## Results for crystals that contain indium: minimum direct gaps

We calculated the minimum direct gaps of 13 crystals that contain indium with GLLB-SC, using GPAW, and the results are given below. The geometries used here came from an earlier relaxation with r2SCAN. The mean atomic mass followed directly from the chemical formula.

```
crystal    structure  mean atomic mass (u)  minimum direct gap (eV)
AlIn2P3         Imm2                 58.26                      2.4
Al3InSb4        Pmm2                 85.35                      1.8
InAlN2        Pca2_1                 42.45                      2.8
AlIn2Sb3        Imm2                103.65                      0.6
In2CdTe4         I-4                121.78                      1.6
AlInAs2          R3m                 72.91                      1.3
AlIn2N3         Imm2                 49.77                      1.4
AlInP2        Pmn2_1                 50.94                      2.6
ScInCu2O4       C2/m                 43.86                      2.8
GaInO3           R-3                 46.51                      3.8
ScInBi2O6         R3                 67.37                      5.3
AlIn2As3        Imm2                 80.23                      1.0
AlIn2As3        P3m1                 80.23                      0.8
```

- At the top of the range in minimum direct gap stood ScInBi2O6 with 5.3 eV, and at the bottom AlIn2Sb3 with 0.6 eV.
- As a tendency, crystals with a larger minimum direct gap showed a lower mean atomic mass.
- One exception was In2CdTe4: its minimum direct gap was larger than that of AlIn2As3 (P3m1) (1.6 eV against 0.8 eV), yet its mean atomic mass was higher (121.78 u against 80.23 u).
- Another pair that did not follow the tendency was Al3InSb4 and AlInAs2. Al3InSb4 had the larger minimum direct gap (1.8 eV versus 1.3 eV), but its mean atomic mass was higher, at 85.35 u against 72.91 u.
- The mean minimum direct gap was 4.0 eV for the 3 crystals that contain oxygen, against 1.6 eV for the rest.
- The series AlIn2N3 1.4 eV, AlIn2P3 2.4 eV, AlIn2As3 (Imm2) 1.0 eV, AlIn2Sb3 0.6 eV differed in one element only, taken down a group, but the minimum direct gap showed no steady trend.